**Calculated mean nearest-neighbour distance, work function and surface energy for films that contain tungsten**

The rows hold 6 films that contain tungsten. Their mean nearest-neighbour distance, work function and surface energy are calculated values, obtained with PBEsol in VASP.

| crystal | crystal structure | film | mean nearest-neighbour distance (Å) | work function (eV) | surface energy (J/m²) |
|---|---|---|---|---|---|
| Al12W(001) | Im-3 | 11.3 Å | 2.69 | 4.09 | 1.364 |
| WP2(100) | C2/m | 3.7 Å | 2.42 | 4.73 | 1.739 |
| HfWCN(11-20) | P3m1 | 5.9 Å | 2.07 | 4.15 | 3.041 |
| ReW2(001) | Fmmm | 6.6 Å | 2.64 | 4.94 | 3.643 |
| WMoSi4(110) | Cmme | 7.8 Å | 2.46 | 4.87 | 2.795 |
| W2Mo(010) | Fmmm | 8.9 Å | 2.66 | 4.87 | 3.408 |

The work function ranges from 4.09 eV for Al12W(001) to 4.94 eV for ReW2(001). Sort the rows by surface energy, and the work function mostly rises along with it. One exception is HfWCN(11-20). Its surface energy is higher than that of WP2(100), 3.041 J/m² against 1.739 J/m². Yet its work function is smaller, 4.15 eV against 4.73 eV.